# Results for films that contain cadmium: surface energy and mean nearest-neighbour distance

The table below lists the surface energy and mean nearest-neighbour distance of 15 films that contain cadmium. I calculated all values with PET-OMAD-S in UPET.

```
crystal,crystal structure,film,surface energy (J/m²),mean nearest-neighbour distance (Å)
CdF2(110),fluorite,5.8 Å,0.64,2.2840
ZnCd2SeS2(010),Imm2,6.1 Å,0.46,2.3890
Zn2CdSe3(11-20),P3m1,8.2 Å,0.33,2.4306
Cd3SeS2(010),Imm2,6.3 Å,0.44,2.4871
Cd5TeSe2S2(100),Imm2,4.3 Å,0.28,2.5201
CdAs(010),Pbca,7.8 Å,0.52,2.5506
CdHg2Se2S(100),Cmc2_1,12.8 Å,0.16,2.5542
CdS(11-20),NiAs type,15.3 Å,0.45,2.6287
Cd5Te3Se2(100),I-4m2,4.5 Å,0.24,2.6453
CaCdAsBr(11-20),P-6m2,9.6 Å,0.11,2.6910
CdSe(110),rock salt,16.0 Å,0.58,2.7230
CdHg4Te4Se(11-20),R3m,6.8 Å,0.19,2.7271
LiCdPtSn(110),F-43m,4.6 Å,0.76,2.7521
Mg5Cd(010),C2/m,4.8 Å,0.78,3.0149
CaCdPb(10-10),P-62m,20.0 Å,0.72,3.0622
```

In this table CaCdPb(10-10) has the largest mean nearest-neighbour distance, 3.0622 Å, and CdF2(110) the smallest, 2.2840 Å. I looked for a connection between the mean nearest-neighbour distance and the surface energy but see none that is clear.